This table brings together 8 films with (001) faces that contain oxygen and their ionisation energy, minimum direct gap and electron affinity. The numbers come from r2SCAN calculations run in VASP 6.6.1. The atomic positions and cell shapes were relaxed in advance, using PBEsol.

```
crystal      crystal structure    film  ionisation energy (eV)  minimum direct gap (eV)  electron affinity (eV)
ZrO2(001)                 Pnma  12.9 Å                    7.96                      4.0                     4.1
MgO(001)             rock salt  16.8 Å                    5.47                      4.3                     1.1
ZrTiO4(001)               C2/m  14.5 Å                    7.18                      3.7                     3.8
Ta2O5(001)                C2/c  13.4 Å                    8.77                      3.2                     5.7
ZnO(001)             rock salt  17.1 Å                    5.26                      2.9                     3.9
HfO2(001)             I4_1/amd  13.1 Å                    6.15                      4.2                     2.1
CO2(001)              P4_12_12   4.2 Å                    9.66                      6.1                     3.7
TiO2(001)             P4_2/mnm   7.4 Å                    5.95                      2.0                     4.0
```

If you sort the crystals by minimum direct gap, the electron affinity generally falls as you go, if not at every single step. ZrO2(001) goes against this: its minimum direct gap is larger than that of ZnO(001) (4.0 eV against 2.9 eV), yet its electron affinity is larger (4.1 eV against 3.9 eV). Of all the crystals in the table, Ta2O5(001) has the largest electron affinity at 5.7 eV, while MgO(001) has the smallest electron affinity at 1.1 eV.